**Crystals of space group P4/mmm: band gap, effective electron mass and effective hole mass**

For 6 crystals of space group P4/mmm I ran AM05 calculations in SIESTA. The table shows the resulting band gap, effective electron mass and effective hole mass. For the structures I used PBE relaxations done in advance, with a different method from the one used here. The mean atomic mass in the table is taken from the formula and is not a calculation result. Keep in mind that AM05 tends to give band gaps smaller than measured.

| crystal | band gap (eV) | electron mass (mₑ) | mean atomic mass (u) | hole mass (mₑ) |
|---|---|---|---|---|
| KYTi2O6 | 1.535 | 0.561 | 32 | 1.41 |
| KLiBr2 | 3.116 | 0.416 | 51 | 2.51 |
| Ba2TiSnO6 | 1.518 | 0.279 | 54 | 1.13 |
| LiInBr2 | 1.215 | 0.328 | 70 | 0.76 |
| ZrSnPb2O6 | 2.060 | 0.313 | 72 | 1.69 |
| Cs2GePbI6 | 0.846 | 0.167 | 131 | 0.11 |

The effective electron mass ranges from 0.167 mₑ for Cs2GePbI6 up to 0.561 mₑ for KYTi2O6. Crystals with a larger effective electron mass mostly have a lower mean atomic mass, though not in every case. One case that doesn't fit is LiInBr2 compared with Ba2TiSnO6. The effective electron mass of LiInBr2 is 0.328 mₑ and that of Ba2TiSnO6 is 0.279 mₑ, but the mean atomic mass of LiInBr2 (70 u) is higher than the 54 u of Ba2TiSnO6.